Here are 16 crystals that contain indium. For each I give the density and maximum zone-centre phonon frequency without LO shift as I calculated them at the r2SCAN+rVV10 level with VASP.

| crystal | density (g/cm³) | max. phonon at Γ, no LO shift (cm⁻¹) |
|---|---|---|
| InN (rock salt) | 8.53 | 297 |
| In2Pb2Se5 (P-3m1) | 7.10 | 193 |
| ScInN2 (R-3m) | 6.50 | 603 |
| ScInN2 (P4/mmm) | 6.47 | 529 |
| InSe (C2/m) | 6.01 | 220 |
| InSb (zinc blende) | 5.65 | 178 |
| GaInTe2 (P-3m1) | 5.50 | 247 |
| InSe (P-6m2) | 5.45 | 229 |
| GaInTeSe (P-3m1) | 5.43 | 257 |
| GaInTeSe (P-6m2) | 5.41 | 282 |
| In3As2P (I-4m2) | 5.33 | 307 |
| GaInSe2 (P-3m1) | 5.26 | 273 |
| GaIn3Se3S (P3m1) | 5.17 | 281 |
| In2S3 (R-3m) | 4.82 | 297 |
| InS (P-6m2) | 4.64 | 297 |
| GaInS2 (P6_3mc) | 4.33 | 331 |

ScInN2 (R-3m) comes out on top in maximum zone-centre phonon frequency without LO shift at 603 cm⁻¹, while InSb sits at the bottom with 178 cm⁻¹. I looked for a trend between maximum zone-centre phonon frequency without LO shift and density, but the values look scattered. The 3 crystals that contain nitrogen have a mean maximum zone-centre phonon frequency without LO shift of 476 cm⁻¹. For the others it is 261 cm⁻¹.